Calculations with PET-OMAD-S, run in UPET, provide the elastic constant C44, elastic constant C33 and estimated Vickers hardness of the 9 crystals that contain gallium below. The formula of each crystal fixes its mean atomic mass, so this column is not a calculated result.

| crystal | C44 (GPa) | mean atomic mass (u) | C33 (GPa) | estimated Vickers hardness (GPa) |
|---|---|---|---|---|
| GaIn2Sb3 (P3m1) | 19.74 | 110.8 | 84 | 3.28 |
| GaInAs2 (P3m1) | 25.42 | 83.6 | 121 | 4.43 |
| AlGaIn4P6 (P3m1) | 28.25 | 61.8 | 141 | 5.02 |
| Ga3InAsP3 (P3m1) | 31.59 | 61.5 | 150 | 5.64 |
| Ga8SbP5N2 (R3m) | 34.58 | 53.9 | 174 | 5.58 |
| Ga2InSbAs2 (I-4m2) | 37.65 | 87.6 | 80 | 4.26 |
| Ga3InAsN3 (P3m1) | 47.02 | 55.1 | 235 | 7.19 |
| Al2Ga4P3N3 (P3m1) | 48.38 | 39.0 | 239 | 8.36 |
| GaN (wurtzite) | 87.40 | 41.9 | 367 | 15.45 |

Of all entries, GaN has the highest elastic constant C33 (367 GPa) and Ga2InSbAs2 the lowest elastic constant C33 (80 GPa). The table shows a tendency for the elastic constant C33 to be higher when the estimated Vickers hardness is higher. Against the trend, the elastic constant C33 of Ga3InAsP3 is lower than that of Ga8SbP5N2, 150 GPa against 174 GPa, although its estimated Vickers hardness is higher, 5.64 GPa against 5.58 GPa. The 4 crystals that contain nitrogen have a mean elastic constant C33 of 254 GPa, the others a mean of 115 GPa.